Here we collect 9 crystals that contain silver together with their minimum optical phonon frequency and refractive index. Every value was calculated with PBEsol, using the unnamed plane-wave code.

| crystal | structure | min. optical phonon at Γ (cm⁻¹) | long-wavelength refractive index |
|---|---|---|---|
| ThCuAgS3 | Cmcm | 32 | 3.01 |
| GaAgSiSe4 | I-4 | 49 | 2.80 |
| GaAg2BS4 | I-4 | 33 | 2.80 |
| LiAgB2S4 | I-4 | 85 | 2.61 |
| AlGaAg2S4 | I-4 | 35 | 2.60 |
| Al2Ag2SeS3 | C2 | 27 | 2.54 |
| SrAg2O2 | I4_1/amd | 17 | 2.51 |
| LiTa2AgO6 | R3 | 65 | 2.42 |
| CuAg2C3S3N3 | Cm | 40 | 2.05 |

In this table, the refractive index and the minimum optical phonon frequency show no clear relation to each other.